For 8 crystals of three elements, the density, volume per atom and formation energy were calculated with SevenNet-l3i5 using SevenNet. The results are collected in the following table. The mean atomic mass requires no calculation of the crystal, as it is fixed by the chemical formula.

```
crystal               density (g/cm³)  volume per atom (Å³)  mean atomic mass (u)  formation energy (eV/atom)
TaNb2In (P2/m)                  10.26                 19.49                 120.4                      0.3250
Al4Ga8C3 (C2)                    4.00                 19.42                  46.8                      0.2035
InFe2Sb (P-6m2)                  7.90                 18.31                  87.1                      0.0369
BeAu4O6 (R-3m)                   8.74                 15.42                  81.2                     -0.3031
FeNi2Si (Heusler)                7.28                 11.48                  50.3                     -0.3234
Ni4SiGe3 (Pm)                    7.55                 13.21                  60.1                     -0.3640
NaAgO (half-Heusler)             5.25                 15.48                  49.0                     -0.5343
AgSiF6 (P-1)                     3.93                 13.21                  31.2                     -2.4014
```

- As a rule, the crystals whose formation energy is higher are also those whose volume per atom is larger. The tendency is not without exceptions.
- One departure from the trend concerns FeNi2Si and NaAgO. With a formation energy of -0.3234 eV/atom, FeNi2Si lies above NaAgO at -0.5343 eV/atom, but its volume per atom, 11.48 Å³, is smaller than that of NaAgO, 15.48 Å³.
- The mean volume per atom is 12.63 Å³ for the 3 crystals that contain silicon and 17.62 Å³ for all other crystals in the table.
- No crystal in the table exceeds the volume per atom of TaNb2In, which is 19.49 Å³, and none falls below that of FeNi2Si, which is 11.48 Å³.